Computed change in volume per atom and distance to the site's neighbours across silver-doped crystals

For this table we calculated the change in volume per atom and distance to the site's neighbours of 6 silver-doped crystals, using MACE-MPA-0+D3(BJ) as implemented in MACE 0.3.16.

```
crystal   crystal structure                      defect  change in volume (%)  mean distance to neighbours (Å)
Si3SnO8                Cmmm  Ag-doped, cell of 24 atoms                   7.2                           2.0683
MgMoO4                 P2/c  Ag-doped, cell of 24 atoms                   3.1                           2.2341
MgZnO2                P-4m2  Ag-doped, cell of 32 atoms                   2.1                           2.2466
CuP2                 P2_1/c  Ag-doped, cell of 24 atoms                   1.9                           2.5122
WS2                P6_3/mmc  Ag-doped, cell of 24 atoms                   2.8                           2.5234
ZnCd7Se8               P3m1  Ag-doped, cell of 48 atoms                  -0.2                           2.6153
```

The distance to the site's neighbours mostly runs against the change in volume per atom: when the change in volume per atom is larger, the distance to the site's neighbours is usually smaller. One exception is Ag-doped WS2. Its change in volume per atom is larger than that of Ag-doped MgZnO2 (2.8 % against 2.1 %), yet its distance to the site's neighbours is larger (2.5234 Å against 2.2466 Å).